## Table of outward shift of the neighbours, maximum shift of a host atom and defect formation energy, point defects in crystals that contain nitrogen

11 point defects in crystals that contain nitrogen are listed below with their outward shift of the neighbours, maximum shift of a host atom and defect formation energy. All values were calculated with PET-OMat-S in UPET.

\begin{tabular}{lrrrrr}
\hline
crystal & crystal structure & defect & mean outward shift of neighbours (Å) & max. shift of a host atom (Å) & defect formation energy (eV) \\
\hline
AlGa2N3 & Imm2 & Al vacancy, cell of 29 atoms & 0.23 & 0.253 & 9.2 \\
Sn3N4 & Fd-3m & Sn vacancy (4-fold site), cell of 27 atoms & 0.16 & 0.156 & 7.4 \\
Nb2CN & Pmm2 & Nb vacancy (next to 4 C and 2 N), cell of 31 atoms & 0.15 & 0.168 & 5.1 \\
Ti3CN2 & P-3m1 & Ti vacancy (next to 6 N), cell of 23 atoms & 0.07 & 0.073 & 4.0 \\
Hf5CN4 & I4/m & Hf vacancy (next to 2 C and 4 N), cell of 29 atoms & 0.09 & 0.117 & 3.2 \\
HfMoN2 & P-6 & Mo vacancy (3-fold site), cell of 35 atoms & 0.05 & 0.064 & 2.0 \\
AlGaAsN & P3m1 & As-on-Ga antisite, cell of 36 atoms & 0.41 & 0.413 & 1.5 \\
ZnSiN2 & P3m1 & N vacancy (next to 1 Si), cell of 35 atoms & 0.00 & 0.232 & 1.3 \\
YAl2N3 & P-3m1 & Al-on-Y antisite, cell of 24 atoms & -0.14 & 0.136 & 0.7 \\
Al2Ga2AsN3 & P3m1 & Ga-on-As antisite, cell of 32 atoms & -0.02 & 0.130 & -0.6 \\
Sc3TiN4 & Pm-3m & Sc-on-Ti antisite, cell of 32 atoms & 0.06 & 0.063 & -0.7 \\
\hline
\end{tabular}

In most cases, the outward shift of the neighbours is larger where the defect formation energy is higher. The Nb vacancy in Nb2CN runs against this: its defect formation energy is higher than that of the As-on-Ga antisite in AlGaAsN (5.1 eV against 1.5 eV), yet its outward shift of the neighbours is smaller (0.15 Å against 0.41 Å). Conventions: neutral defects, energies relative to the pure elements for exchanged atoms.